## Computed surface energy and mean nearest-neighbour distance for a set of films with (10-10) faces

Calculated values of surface energy and mean nearest-neighbour distance are given for 9 films with (10-10) faces. All calculations were carried out in the unnamed plane-wave code at the r2SCAN level.

```
crystal          crystal structure    film  surface energy (J/m²)  mean nearest-neighbour distance (Å)
Ir3W(10-10)               P6_3/mmc   4.8 Å                   3.11                                 2.63
Mg2CdO3(10-10)               P-3m1   8.1 Å                   2.59                                 1.99
NiCu(10-10)                   R-3m   4.3 Å                   2.25                                 2.37
Ni2Cu7(10-10)                P-31m  11.2 Å                   2.12                                 2.44
ZrN(10-10)               NiAs type   5.5 Å                   2.09                                 2.20
Ag2Au7(10-10)                P-31m   8.6 Å                   1.05                                 2.81
CuSn(10-10)              NiAs type  14.3 Å                   0.88                                 2.57
SrCa2F6(10-10)               P-3m1  10.2 Å                   0.82                                 2.28
Zn2CdSe3(10-10)             P6_3mc   7.1 Å                   0.32                                 2.43
```

The surface energies range from 0.32 J/m² for Zn2CdSe3(10-10) to 3.11 J/m² for Ir3W(10-10). No tendency linking the mean nearest-neighbour distance to the surface energy could be identified from these data. For Ni2Cu7(10-10) and Zn2CdSe3(10-10), the mean nearest-neighbour distances agree closely (2.44 Å and 2.43 Å), while the surface energy is 2.12 J/m² for the first and 0.32 J/m² for the second.